## Crystals of space group Cmmm: density and mean nearest-neighbour distance

Calculations with PET-OMat-S in UPET were performed for 15 crystals of space group Cmmm, and the resulting density and mean nearest-neighbour distance are collected in the table below. Unlike the other columns, the mean atomic mass was not calculated but derived from the formula.

\begin{tabular}{lrrr}
\hline
crystal & mean atomic mass (u) & density (g/cm³) & mean nearest-neighbour distance (Å) \\
\hline
Nb3O7F & 37.2 & 4.89 & 2.00 \\
Ta3NbC4 & 85.5 & 12.59 & 2.23 \\
HfTaCo4Si4 & 70.8 & 9.00 & 2.35 \\
TbNi4Si & 70.3 & 8.59 & 2.44 \\
Fe4Co3Pd & 63.3 & 8.67 & 2.47 \\
CoNiCu2 & 61.2 & 8.99 & 2.48 \\
AlCu & 45.3 & 5.46 & 2.52 \\
Co2NiRu3 & 80.0 & 10.83 & 2.57 \\
Co2IrSn3 & 111.0 & 10.12 & 2.66 \\
MnIr5 & 169.3 & 19.90 & 2.70 \\
GaMo3 & 89.4 & 9.46 & 2.70 \\
CaAg2Pt3 & 140.2 & 11.82 & 2.76 \\
NbW2 & 153.5 & 15.20 & 2.76 \\
Pt3Rh & 172.0 & 18.77 & 2.78 \\
Li3SbTe4 & 81.6 & 5.22 & 3.06 \\
\hline
\end{tabular}

Crystals with a higher mean atomic mass mostly have a larger mean nearest-neighbour distance as well. An exception is found in Ta3NbC4 and AlCu: Ta3NbC4 has the higher mean atomic mass of the two (85.5 u against 45.3 u), yet its mean nearest-neighbour distance is smaller than that of AlCu (2.23 Å against 2.52 Å). The mean nearest-neighbour distance ranges from 2.00 Å for Nb3O7F to 3.06 Å for Li3SbTe4.